Calculated surface energy and maximum atomic spin moment of films with (001) faces

This table holds the surface energy and maximum atomic spin moment that I calculated for 7 films with (001) faces. The calculations were done with PBEsol in Quantum ESPRESSO.

| crystal | crystal structure | film | surface energy (J/m²) | max. spin moment of an atom (μB) |
|---|---|---|---|---|
| Ni(001) | fcc | 3.5 Å | 2.591 | 0.74 |
| VInO3(001) | Pnma | 7.8 Å | 0.988 | 1.19 |
| MnFe2(001) | Fmmm | 5.9 Å | 2.985 | 2.22 |
| FeCo3(001) | C2/c | 4.0 Å | 2.530 | 2.70 |
| FeNi(001) | Pmma | 17.2 Å | 2.414 | 2.84 |
| KFeCl3(001) | Pnma | 7.1 Å | 0.254 | 3.40 |
| MnO(001) | rock salt | 17.4 Å | 0.633 | 3.91 |

I find the largest maximum atomic spin moment for MnO(001) (3.91 μB) and the smallest for Ni(001) (0.74 μB). As a rule, the surface energy is lower where the maximum atomic spin moment is larger, though not in every case. FeCo3(001) and VInO3(001) are an exception. FeCo3(001) has the larger maximum atomic spin moment (2.70 μB against 1.19 μB). Yet its surface energy is higher, at 2.530 J/m² against 0.988 J/m².